Listed below are 6 crystals that contain carbon with their shear modulus, density, bulk modulus and formation energy, each worked out in the unnamed code with r2SCAN+rVV10.

\begin{tabular}{lrrrrr}
\hline
crystal & structure & shear modulus (GPa) & density (g/cm³) & bulk modulus (GPa) & formation energy (eV/atom) \\
\hline
CO2 & rutile & 5.38 & 1.8 & 11.0 & -1.398 \\
CO2 & Cmce & 5.85 & 1.8 & 11.6 & -1.399 \\
CO2 & Pa-3 & 5.95 & 1.8 & 12.7 & -1.408 \\
ZrC & NiAs type & 137.86 & 6.6 & 230.6 & -0.879 \\
TaC & NiAs type & 191.94 & 13.8 & 315.0 & -0.398 \\
Ti4C3N & Pm-3m & 212.40 & 5.1 & 277.8 & -1.340 \\
\hline
\end{tabular}

Looking down the formation energy column, the largest value belongs to TaC (-0.398 eV/atom) and the smallest to CO2 (Pa-3) (-1.408 eV/atom). The density and the formation energy mostly go up together in this table: a higher density usually comes with a higher formation energy. Taking the 3 crystals that contain oxygen on their own, their formation energy averages -1.402 eV/atom. For the remaining crystals the mean is -0.872 eV/atom.